The table below lists the mean nearest-neighbour distance, net spin moment per atom and degree of spin polarisation near the Fermi level of 13 crystals that contain chromium, which we calculate with PBEsol in GPAW.

```
crystal   structure  mean nearest-neighbour distance (Å)  net moment per atom (μB)  degree of spin polarisation (%)
VCrSb2        P-3m1                               2.6814                       1.0                             41.1
VCrAs2        P-3m1                               2.4790                       0.8                              2.3
CrFeNiCu       P4mm                               2.4304                       0.6                             23.3
CrH2       fluorite                               1.7551                       0.2                              3.4
ScCrInC       P-6m2                               2.3070                       0.3                             38.1
Hf3CrN4       Pm-3m                               2.2230                       0.4                              6.9
CrCdSe2         R3m                               2.5142                       1.0                            100.0
NbCrSe2       P-6m2                               2.4802                       1.0                             37.5
NbCrSe4        Cmmm                               2.4573                       0.4                             29.2
CrCuSe2         R3m                               2.3878                       0.8                             84.5
CrC       rock salt                               2.0156                       0.3                             37.4
Ta2CrN3         P-6                               2.0424                       0.2                             69.6
HfCr2N3      I4/mmm                               2.0322                       0.9                             36.2
```

VCrSb2 has the largest mean nearest-neighbour distance in the table, 2.6814 Å, and CrH2 has the smallest, 1.7551 Å. In most cases, a crystal with a larger net spin moment per atom also has a larger mean nearest-neighbour distance. Compared with NbCrSe4, HfCr2N3 has a larger net spin moment per atom, 0.9 μB against 0.4 μB, but a mean nearest-neighbour distance that is smaller, 2.0322 Å against 2.4573 Å.